## Crystals of space group I-4: elastic constant C11, minimum optical phonon frequency and elastic constant C12

This table collects calculated elastic constant C11, minimum optical phonon frequency and elastic constant C12 for 11 crystals of space group I-4, obtained with PET-MAD-S 1.6 as implemented in UPET.

```
crystal	C11 (GPa)	min. optical phonon at Γ (cm⁻¹)	C12 (GPa)
ScAl2InN4	241.5	192	139.70
Al4GaN5	331.4	256	105.02
NaInW2O8	165.8	76	81.52
BaCdW2O8	126.7	55	67.79
YScAg2H8	81.5	54	67.44
Ca2WMoO8	149.6	97	67.16
Sr2WMoO8	123.0	85	65.17
MgSi2GeN4	239.8	46	62.09
Cu2GePbSe4	62.5	24	45.65
Tl2CuAgTe4	52.7	38	36.85
Li2GePbSe4	36.6	36	23.53
```

Among these crystals, the highest minimum optical phonon frequency belongs to Al4GaN5, at 256 cm⁻¹, and the lowest to Cu2GePbSe4, at 24 cm⁻¹. On the whole, the elastic constant C12 follows the minimum optical phonon frequency, with a higher minimum optical phonon frequency usually accompanied by a higher elastic constant C12.

One case against the tendency: Ca2WMoO8, with a higher minimum optical phonon frequency than NaInW2O8 (97 cm⁻¹ against 76 cm⁻¹), has an elastic constant C12 of 67.16 GPa, which is lower than the 81.52 GPa of NaInW2O8. A further exception is found for Sr2WMoO8 and BaCdW2O8: Sr2WMoO8 has the higher minimum optical phonon frequency (85 cm⁻¹ against 55 cm⁻¹), yet its elastic constant C12 is lower, at 65.17 GPa compared with 67.79 GPa for BaCdW2O8. Split by whether they contain nitrogen, the crystals give mean values of minimum optical phonon frequency of 165 cm⁻¹ for the 3 that do and 58 cm⁻¹ for those that do not. Whether every crystal listed here can actually be made is not something these calculations reveal, and some are known only on paper.